Crystals that contain sulfur, calculated band gaps

The table below gives the band gaps of 19 crystals that contain sulfur, which I calculated with r2SCAN+D3(BJ) in VASP 6.6.1. Structural relaxation was done separately, with PBEsol, before these runs. The mean atomic mass column comes from the formula alone, not from the calculations. Some of these crystals exist only on paper, and calculations of this kind do not show which of them can be made.

```
crystal,band gap (eV),mean atomic mass (u)
Au8S (F-43m),0.0,179
Hg3Te2S (P-3m1),0.0,148
Cd3Te2S (P-3m1),0.0,104
Sm2TeS2 (P-3m1),0.0,98
In2TeS2 (I4/mmm),0.0,84
Ba3SnS5 (I4/mcm),2.0,77
ZnCdSeS (P3m1),1.8,72
Ga2Cd2BiSbS8 (C2),1.1,68
BaSeS3 (P2_1/m),1.2,62
GaInS2 (Pmn2_1),1.7,62
Be2Cd3TeS4 (I-4m2),0.9,61
SnS2 (I-42d),2.3,61
AgGaS2 (I-42d),1.4,60
SiSeS (P1),2.9,46
GeS2 (I-42d),2.8,46
K4SeS (P4/mmm),2.7,45
K2S (antifluorite),2.9,37
LiGaS2 (I-42d),3.5,35
Al2CS (P3m1),2.0,25
```

On the whole, the mean atomic mass falls as the band gap rises, though not for every pair. Ba3SnS5 goes against this. Its band gap is larger than that of Be2Cd3TeS4 (2.0 eV against 0.9 eV), yet its mean atomic mass is higher (77 u against 61 u). There is a further exception in my results. For SiSeS I obtain a band gap of 2.9 eV and a mean atomic mass of 46 u, whereas for Al2CS the values are 2.0 eV and 25 u. So SiSeS has the larger band gap, yet its mean atomic mass is higher than that of Al2CS. Taking only the 5 crystals that contain tellurium, the mean band gap is 0.2 eV, compared with 2.0 eV for all other entries.